We calculate the maximum zone-centre phonon frequency without LO shift, bulk modulus and shear modulus of 11 crystals of space group Imm2 with SevenNet-l3i5 in SevenNet and collect the values in the table below.

```
crystal	max. phonon at Γ, no LO shift (cm⁻¹)	bulk modulus (GPa)	shear modulus (GPa)
ZrSi2Ge2C	800.43	75.3	9
ZnCdHgTe3	164.36	37.0	14
ZnCdHgSe3	186.97	47.5	15
ZnCdHgS3	281.28	56.3	17
Zn4HgTeSe4	201.23	50.8	19
In5Ni6Pd	251.72	113.9	37
BaSrCuO3	481.06	88.1	45
SrCaZr2O6	766.69	150.3	72
Ti3MoN2	597.54	203.0	88
Nb6AsP5	357.42	182.0	98
HfSiGeSnO8	803.42	218.2	113
```

Crystals with a higher bulk modulus mostly have a higher shear modulus as well. Compare ZrSi2Ge2C with ZnCdHgSe3: ZrSi2Ge2C has the higher bulk modulus (75.3 GPa versus 47.5 GPa) but the lower shear modulus (9 GPa versus 15 GPa). The bulk modulus decreases steadily along ZnCdHgS3 56.3 GPa, ZnCdHgSe3 47.5 GPa, ZnCdHgTe3 37.0 GPa, where only one element moves down its group. Whether every one of these crystals can be made remains open, since calculations of this kind do not show it. Some exist only on paper.